**Crystals that contain carbon compared by band gaps**

Take 9 crystals that contain carbon. Their band gaps were worked out with GLLB-SC in GPAW, and that is what the table shows. The crystal structures were relaxed beforehand with HSE06+D3, and these calculations start from those structures. The mean atomic mass is just the formula worked out, not something the calculations produce.

```json
[
  {"crystal": "ZnH6C2", "structure": "P2_1/c", "mean atomic mass (u)": 10.6, "band gap (eV)": 7.14},
  {"crystal": "CO2", "structure": "P4_2/mnm", "mean atomic mass (u)": 14.7, "band gap (eV)": 11.31},
  {"crystal": "CO2", "structure": "rutile", "mean atomic mass (u)": 14.7, "band gap (eV)": 11.30},
  {"crystal": "CS2", "structure": "Cmce", "mean atomic mass (u)": 25.4, "band gap (eV)": 5.18},
  {"crystal": "CS2", "structure": "P4_2/mnm", "mean atomic mass (u)": 25.4, "band gap (eV)": 4.78},
  {"crystal": "HgH6C2", "structure": "P2_1/c", "mean atomic mass (u)": 25.6, "band gap (eV)": 6.92},
  {"crystal": "HC5SIO", "structure": "P2_1/c", "mean atomic mass (u)": 26.2, "band gap (eV)": 1.93},
  {"crystal": "SeCO", "structure": "R3m", "mean atomic mass (u)": 35.7, "band gap (eV)": 6.38},
  {"crystal": "Se2C", "structure": "Pnma", "mean atomic mass (u)": 56.7, "band gap (eV)": 3.76}
]
```

Looking across the table, a higher mean atomic mass tends to come with a smaller band gap. Compare SeCO with CS2 (P4_2/mnm). The mean atomic mass is higher for SeCO (35.7 u against 25.4 u), but the band gap of SeCO is larger (6.38 eV against 4.78 eV). Of the crystals here, 3 contain sulfur. Their mean band gap is 3.96 eV, against 7.80 eV for the others.